For this exercise I calculated the band gaps of 7 crystals that contain scandium with HSE06, running VASP 6.6.1, and collected the results in the table below. All calculations start from structures relaxed with another method, PBE+D3(BJ). Unlike the other columns, the mean atomic mass needs no calculation beyond the formula.

| crystal | structure | mean atomic mass (u) | band gap (eV) |
|---|---|---|---|
| Sc6TeSe5 | P3m1 | 66.0 | 0.0 |
| ScAlCl6 | R3 | 35.6 | 5.3 |
| ScNbBr2N2 | Pmm2 | 54.3 | 1.8 |
| ScBi2SbTe3S3 | Cm | 106.4 | 1.0 |
| ScVAs2Cl2 | Pm | 52.8 | 1.1 |
| ScBiSb2Te3Se3 | Pm | 111.7 | 1.0 |
| LuScCl6 | R3 | 54.1 | 5.5 |

No crystal in the table has a band gap above that of LuScCl6 (5.5 eV) or below that of Sc6TeSe5 (0.0 eV). Crystals with a higher mean atomic mass mostly have a smaller band gap. Compare ScBiSb2Te3Se3 with Sc6TeSe5: with mean atomic mass values of 111.7 u and 66.0 u, the mean atomic mass of ScBiSb2Te3Se3 is higher. Its band gap, however, is larger, at 1.0 eV against 0.0 eV. The mean atomic mass of ScNbBr2N2 (54.3 u) is close to that of LuScCl6 (54.1 u). Their band gaps, 1.8 eV and 5.5 eV, differ clearly.

These results do not show that every crystal here can be made, and a few exist only on paper.